Calculated effective hole mass and minimum direct gap of crystals that contain titanium

Using optB88-vdW as implemented in VASP, the effective hole mass and minimum direct gap were calculated for 9 crystals that contain titanium. The results are shown below. The atomic positions and cell shapes come from an earlier relaxation with PBEsol. The mean atomic mass is not a result of the calculations. It follows directly from the chemical formula.

\begin{tabular}{lrrrr}
\hline
crystal & structure & mean atomic mass (u) & hole mass (mₑ) & minimum direct gap (eV) \\
\hline
Ti3SiO8 & C2/m & 24.97 & 2.235 & 1.49 \\
MgTiO3 & R-3c & 24.03 & 0.661 & 2.42 \\
Hf2TiO6 & P-3m1 & 55.65 & 0.726 & 1.97 \\
Ti2SnPbO6 & P4/mmm & 51.76 & 0.414 & 1.30 \\
TiSiC2 & R3m & 24.99 & 1.417 & 1.38 \\
Sr3ZrTi2O9 & P-3m1 & 39.59 & 1.204 & 2.46 \\
Ba3Ti2PbO9 & Cmmm & 57.26 & 1.339 & 1.89 \\
TiZnO3 & R-3c & 32.25 & 1.354 & 2.49 \\
CaTi2SnO6 & Pmm2 & 35.05 & 1.223 & 2.00 \\
\hline
\end{tabular}

The minimum direct gap does not follow the mean atomic mass in any clear way for these crystals. In this set, no crystal has a minimum direct gap above that of TiZnO3 (2.49 eV), and none has one below that of Ti2SnPbO6 (1.30 eV).